The values in the following table, the maximum zone-centre phonon frequency without LO shift and minimum direct gap of 6 crystals of two elements, were obtained from PBEsol+D3(BJ) calculations in VASP 6.6.1.

```
crystal,structure,"max. phonon at Γ, no LO shift (cm⁻¹)",minimum direct gap (eV)
InP,zinc blende,306,0.72
CdS,zinc blende,246,1.06
AlSb,zinc blende,323,1.68
GaP,zinc blende,368,2.03
AlP,wurtzite,446,2.41
AlP,zinc blende,447,3.35
```

Among these crystals, CdS has the lowest maximum zone-centre phonon frequency without LO shift, 246 cm⁻¹, and AlP (zinc blende) the highest, 447 cm⁻¹. On the whole, the maximum zone-centre phonon frequency without LO shift is higher where the minimum direct gap is larger, although the rule is not strict. CdS and InP provide a counterexample. The minimum direct gap of CdS is larger (1.06 eV against 0.72 eV), but the maximum zone-centre phonon frequency without LO shift of CdS is lower (246 cm⁻¹ against 306 cm⁻¹).